## Crystals that contain arsenic, with calculated lattice thermal conductivity at 300 K, formation energy and mean nearest-neighbour distance

The data cover 6 crystals that contain arsenic. Their lattice thermal conductivity at 300 K, formation energy and mean nearest-neighbour distance were computed in VASP 6.6.1 at the PBEsol level.

| crystal | structure | lattice thermal conductivity at 300 K (W/(m K)) | formation energy (eV/atom) | mean nearest-neighbour distance (Å) |
|---|---|---|---|---|
| Al2In2BiAs3 | Amm2 | 6.93 | −0.165 | 2.558 |
| AlIn4As5 | R3m | 15.26 | −0.227 | 2.579 |
| Al3GaAs2P2 | P-4m2 | 38.26 | −0.452 | 2.404 |
| AlGaAsP | R3m | 40.95 | −0.412 | 2.389 |
| Al5As3P2 | R3m | 41.17 | −0.482 | 2.408 |
| Al2BAs3 | Imm2 | 53.04 | −0.170 | 2.215 |

The mean nearest-neighbour distance and the lattice thermal conductivity at 300 K tend to move in opposite directions. Where the mean nearest-neighbour distance is larger, the lattice thermal conductivity at 300 K is mostly lower. AlIn4As5 and Al2In2BiAs3 go against this tendency. AlIn4As5 has the larger mean nearest-neighbour distance of the two (2.579 Å against 2.558 Å). Yet its lattice thermal conductivity at 300 K is higher (15.26 W/(m K) against 6.93 W/(m K)). AlIn4As5 has the largest mean nearest-neighbour distance, with 2.579 Å. Al2BAs3 has the smallest, with 2.215 Å.